This page collects formation energy and effective electron mass for 11 crystals that contain strontium. All values come from PBE calculations in VASP.

| crystal | structure | formation energy (eV/atom) | electron mass (mₑ) |
|---|---|---|---|
| BaSrSb4O12 | P2/m | -1.91 | 0.418 |
| SrCaZr2O6 | P4/mmm | -3.21 | 0.517 |
| SrTiO3 | P6_3/mmc | -3.12 | 0.667 |
| CsSrICl2 | P4mm | -2.15 | 0.392 |
| BaSrTiSnO6 | Pmmm | -2.66 | 0.392 |
| SrSnO3 | Pnma | -2.22 | 0.406 |
| SrZnTeO | Cmcm | -1.50 | 0.180 |
| KSrBr3 | P4/mbm | -2.04 | 0.390 |
| Sr2ZrHfO6 | R3m | -3.33 | 0.641 |
| Ba2Sr2ZrHf3O12 | P-1 | -3.38 | 0.577 |
| SrZrTiPbO6 | F-43m | -2.80 | 0.682 |

The table places SrZnTeO at one end of the formation energy range, with -1.50 eV/atom, and Ba2Sr2ZrHf3O12 at the other, with -3.38 eV/atom. Crystals with a higher formation energy mostly have a smaller effective electron mass.

One departure is seen for SrZrTiPbO6, whose formation energy of -2.80 eV/atom is higher than the -3.38 eV/atom of Ba2Sr2ZrHf3O12, while its effective electron mass of 0.682 mₑ is larger than the 0.577 mₑ of Ba2Sr2ZrHf3O12. Averaging the formation energy gives -3.18 eV/atom over the 4 crystals that contain zirconium and -2.23 eV/atom over the others.